Table of outward shift of the neighbours, defect formation energy and maximum shift of a host atom: selenium vacancies

This entry records outward shift of the neighbours, defect formation energy and maximum shift of a host atom for 8 selenium vacancies. None of the values are measured: each comes from a PBE+D3(BJ) calculation in VASP 6.6.1.

| crystal | crystal structure | defect | mean outward shift of neighbours (Å) | defect formation energy (eV) | max. shift of a host atom (Å) |
|---|---|---|---|---|---|
| WMoTeSe3 | P3m1 | Se vacancy (site 1 of 3), cell of 23 atoms | -0.078 | 3.5 | 0.10 |
| Al2SeS | P-6m2 | Se vacancy, cell of 31 atoms | -0.254 | 3.1 | 0.27 |
| TiPt3Se7S | Pm | Se vacancy (site 5 of 7), cell of 23 atoms | 0.028 | 2.0 | 0.07 |
| Bi3SbTe4Se2 | R3m | Se vacancy (site 2 of 2), cell of 29 atoms | -0.134 | 1.8 | 0.14 |
| Sb4Te3Se3 | P-1 | Se vacancy (3-fold site), cell of 29 atoms | -0.158 | 1.6 | 0.46 |
| SnSeS | P2_1/m | Se vacancy, +1.6% biaxial strain in the (100) plane, cell of 23 atoms | 0.120 | 1.4 | 0.44 |
| Ti2SeS3 | P3m1 | Se vacancy, cell of 23 atoms | 0.245 | 1.2 | 0.77 |
| TiSn2Se6 | R-3 | Se vacancy, cell of 35 atoms | 0.310 | 0.7 | 0.41 |

On the whole, crystals with a larger outward shift of the neighbours have a lower defect formation energy. The tendency is not without exceptions. The Se vacancy in WMoTeSe3 goes against this: its outward shift of the neighbours is larger than that of the Se vacancy in Sb4Te3Se3 (-0.078 Å against -0.158 Å), yet its defect formation energy is higher (3.5 eV against 1.6 eV). Taking only the 3 crystals that contain titanium gives a mean outward shift of the neighbours of 0.194 Å. The rest of the table gives -0.101 Å. For outward shift of the neighbours, the extremes are the Se vacancy in TiSn2Se6 at 0.310 Å and the Se vacancy in Al2SeS at -0.254 Å, the former being the largest and the latter the smallest in the set. The defects are neutral, and their energies are for atoms exchanged with the pure elements.